Table of density and longitudinal speed of sound for crystals of three elements

Listed in this table are 14 crystals of three elements, together with their density and longitudinal speed of sound. All values were calculated with CHGNet 0.3.0 using the chgnet package.

| crystal | density (g/cm³) | longitudinal speed of sound (km/s) |
|---|---|---|
| KNa3H4 (Pm-3m) | 1.48 | 5.2 |
| MgBe2N2 (P-3m1) | 3.02 | 10.1 |
| Al2BAs3 (P3m1) | 4.04 | 4.4 |
| Sc2AlN3 (Immm) | 4.19 | 8.1 |
| Mn3SO6 (R-3) | 4.40 | 7.8 |
| CsGeI3 (cubic perovskite) | 4.47 | 2.4 |
| MgZn2O3 (P3m1) | 4.54 | 5.8 |
| LiZnN (half-Heusler) | 4.80 | 6.0 |
| VGaO4 (Cmmm) | 4.98 | 6.9 |
| SiGe3C4 (P-43m) | 5.20 | 8.1 |
| SrSnO3 (cubic perovskite) | 6.06 | 6.4 |
| SrRuO3 (cubic perovskite) | 6.22 | 5.9 |
| MgCd3O4 (Pm-3m) | 6.86 | 5.3 |
| Hf2CN (P4/mmm) | 13.15 | 5.4 |

The highest longitudinal speed of sound in the table belongs to MgBe2N2 (10.1 km/s). The lowest is that of CsGeI3 (2.4 km/s). The longitudinal speed of sound and the density do not appear to be related in any systematic way here. Although the longitudinal speed of sound of KNa3H4 (5.2 km/s) is close to that of MgCd3O4 (5.3 km/s), their densities differ markedly: 1.48 g/cm³ against 6.86 g/cm³.